The table below lists the effective electron mass, band gap and effective hole mass of 8 crystals of space group Cm, all calculated with RPBE in SIESTA 5.4.2. Before these calculations, the structures were relaxed using PBE, which is not the method used for the values here.

| crystal | electron mass (mₑ) | band gap (eV) | hole mass (mₑ) |
|---|---|---|---|
| Al2Ga2InSb5 | 0.026 | 0.35 | 0.06 |
| MgZn6O7 | 0.193 | 1.25 | 0.58 |
| Na3Li2Ag3Se4 | 0.213 | 0.54 | 0.43 |
| YAl2In2N5 | 0.229 | 1.33 | 1.55 |
| Si3Ge | 0.265 | 0.41 | 0.26 |
| Si7Ge3 | 0.265 | 0.53 | 0.18 |
| Ga2B2PN3 | 0.331 | 1.18 | 0.46 |
| YSc4Al2InN8 | 0.372 | 2.28 | 2.46 |

The band gap ranges from 0.35 eV for Al2Ga2InSb5 up to 2.28 eV for YSc4Al2InN8. There is a tendency, rather than a strict rule, for a larger band gap to accompany a larger effective hole mass. Compare Si7Ge3 with Si3Ge. The band gap is 0.53 eV for Si7Ge3 and 0.41 eV for Si3Ge, so Si7Ge3 has the larger band gap, but its effective hole mass is smaller: 0.18 mₑ against 0.26 mₑ. The 3 crystals that contain nitrogen have a mean band gap of 1.60 eV, the others a mean of 0.62 eV.